Listed below are 18 crystals of space group R3 and their elastic constant C44 and bulk modulus, each computed in MACE with MACE-MPA-0.

| crystal | C44 (GPa) | bulk modulus (GPa) |
|---|---|---|
| Co6NiPtSi8 | 90.7 | 229.3 |
| Co3RuSi3Ge | 113.4 | 212.2 |
| AlGa3O6 | 87.3 | 210.7 |
| FeNi3Si4 | 97.6 | 205.6 |
| Ti2AlCuO6 | 61.5 | 189.5 |
| Sc3InO6 | 76.4 | 163.8 |
| LaSc2GaO6 | 58.9 | 145.0 |
| Sc2TiSbO6 | 52.7 | 142.0 |
| ScGaO3 | 50.0 | 141.2 |
| Mg2ZrSiO6 | 76.8 | 141.1 |
| Pt4SbAs7 | 69.2 | 128.9 |
| NaTiSnBiO6 | 66.0 | 123.7 |
| LaLuScAlO6 | 44.0 | 121.3 |
| La5AlO9 | 30.5 | 103.1 |
| ScRuBi2O6 | 50.5 | 96.1 |
| Ti3Ag2P6TeO24 | 41.9 | 81.1 |
| Sc2GaInSe6 | 15.7 | 57.2 |
| Mg6TeSeS4 | 14.4 | 46.1 |

The bulk moduli roughly follow the elastic constants C44, with the higher bulk moduli found mostly among the crystals of higher elastic constant C44. This does not hold for Mg2ZrSiO6 compared with Ti2AlCuO6. With a higher elastic constant C44, 76.8 GPa versus 61.5 GPa, Mg2ZrSiO6 nonetheless has a lower bulk modulus, 141.1 GPa versus 189.5 GPa. For Pt4SbAs7 and LaSc2GaO6, the tendency is not followed either. Pt4SbAs7 is found to have the higher elastic constant C44 of the two (69.2 GPa and 58.9 GPa, respectively), whereas the bulk modulus calculated for Pt4SbAs7 (128.9 GPa) is lower than that calculated for LaSc2GaO6 (145.0 GPa). The bulk moduli range from 46.1 GPa for Mg6TeSeS4 to 229.3 GPa for Co6NiPtSi8. Averaged over the 4 crystals that contain silicon, the bulk modulus is 197.1 GPa. For the remaining crystals the mean is 125.0 GPa.